## Point defects in crystals that contain hafnium: density of states near the Fermi level and defect formation energy

Calculated values of the density of states near the Fermi level and defect formation energy are reported here for 12 point defects in crystals that contain hafnium. All calculations used PBEsol as implemented in Quantum ESPRESSO.

| crystal | crystal structure | defect | DOS within 0.4 eV of the Fermi level (states/eV per atom) | defect formation energy (eV) |
|---|---|---|---|---|
| HfTiSi4 | F222 | Ti-on-Hf antisite, cell of 36 atoms | 0.345 | -0.253 |
| ZrHf5N6 | C2/m | Zr-on-Hf antisite (site 1 of 3), cell of 36 atoms | 0.290 | -0.048 |
| ZrHfN2 | P-3m1 | Zr-on-Hf antisite, cell of 32 atoms | 0.256 | 0.005 |
| HfMoCN | P3m1 | C-on-N antisite, cell of 36 atoms | 0.372 | 2.089 |
| Hf4CN3 | Cmmm | C vacancy, cell of 31 atoms | 0.291 | 2.148 |
| HfNi4As2 | P4_2/mnm | Ni-on-Hf antisite, cell of 28 atoms | 0.697 | 2.558 |
| HfNbN2 | P-6m2 | N vacancy, cell of 35 atoms | 0.364 | 3.223 |
| Hf5CN4 | I4/m | N vacancy, cell of 29 atoms | 0.287 | 3.685 |
| HfTi5N6 | P-3m1 | Ti vacancy (site 1 of 3), cell of 47 atoms | 0.364 | 3.988 |
| ZrHfNb2O8 | Pm | O vacancy (next to 2 Hf, 1 Nb and 1 Zr), cell of 23 atoms | 0.419 | 5.688 |
| Hf2CN | R-3m | Hf vacancy (next to 6 C), cell of 31 atoms | 0.185 | 7.958 |
| ZrHfC2 | R-3m | Hf vacancy, cell of 27 atoms | 0.293 | 9.664 |

The highest density of states near the Fermi level in the table belongs to the Ni-on-Hf antisite in HfNi4As2 (0.697 states/eV per atom). The lowest belongs to the Hf vacancy in Hf2CN (0.185 states/eV per atom). Comparing density of states near the Fermi level with defect formation energy across the table reveals no clear trend. The C vacancy in Hf4CN3 and the Hf vacancy in ZrHfC2 have nearly the same density of states near the Fermi level (0.291 states/eV per atom and 0.293 states/eV per atom) but clearly different values of defect formation energy (2.148 eV and 9.664 eV). Separating the table into the 8 crystals that contain nitrogen and the rest gives mean values of density of states near the Fermi level of 0.301 states/eV per atom and 0.439 states/eV per atom, respectively.

Defect energies are stated for neutral defects, with atoms exchanged with the pure elements.